On the band gap, shortest interatomic distance and width of the top valence band of crystals with the zinc-blende structure

For 6 crystals with the zinc-blende structure, the table gives the band gap, shortest interatomic distance and width of the top valence band. The values come from calculations with LDA, carried out in the unnamed plane-wave code.

```
crystal  band gap (eV)  shortest distance (Å)  top valence band width (eV)
BeS                2.8                   2.08                         3.57
BeTe               1.8                   2.40                         3.41
CdSe               0.4                   2.60                         2.41
CuI                1.2                   2.54                         1.92
BeSe               2.4                   2.20                         3.50
InP                0.6                   2.52                         3.05
```

On the whole, the crystals with the larger band gap are those with the smaller shortest interatomic distance. One exception is CuI. Its band gap of 1.2 eV exceeds the 0.6 eV of InP, but its shortest interatomic distance (2.54 Å) is larger than that of InP (2.52 Å).